## The band gap, density and volume per atom of crystals of space group Imm2 that contain oxygen

The table lists the band gap, density and volume per atom of 15 crystals of space group Imm2 that contain oxygen, calculated with PBE in VASP. The mean atomic mass is not a calculated result but follows from the chemical formula.

```
crystal,mean atomic mass (u),band gap (eV),density (g/cm³),volume per atom (Å³)
KAg2AuO2,81,0.0,6.4,20.8
Sr2PtS2O2,67,0.0,5.8,19.2
Sr2IrS2O2,66,0.0,5.9,18.8
Sr2OsS2O2,66,0.0,5.9,18.7
KCu2AuO2,66,0.0,5.6,19.7
ZnCd3O4,58,0.0,6.4,15.0
HfNbSnO6,54,0.0,8.2,11.0
Zn6SiGeO2,52,0.0,5.6,15.5
TiTa2CrO8,49,0.0,7.2,11.3
Zn2CdO3,49,0.1,5.9,13.8
ScTa2AlO8,47,2.7,6.8,11.4
LaLuAl2O6,46,4.5,7.2,10.7
Ti2NbWO8,42,0.0,6.1,11.3
BaAl2SnO6,41,1.0,5.9,11.5
Si3GeO8,24,3.6,4.7,8.5
```

A larger volume per atom mostly goes with a higher mean atomic mass. The trend does not hold for BaAl2SnO6 and HfNbSnO6. Although the volume per atom of BaAl2SnO6 is larger (11.5 Å³ versus 11.0 Å³), its mean atomic mass, 41 u, is lower than that of HfNbSnO6, 54 u. A mean volume per atom of 18.9 Å³ is found for the 3 crystals that contain strontium, against 13.4 Å³ for all others.

Whether each of these crystals can actually be made is not addressed by such calculations. Some are known only as hypothetical structures.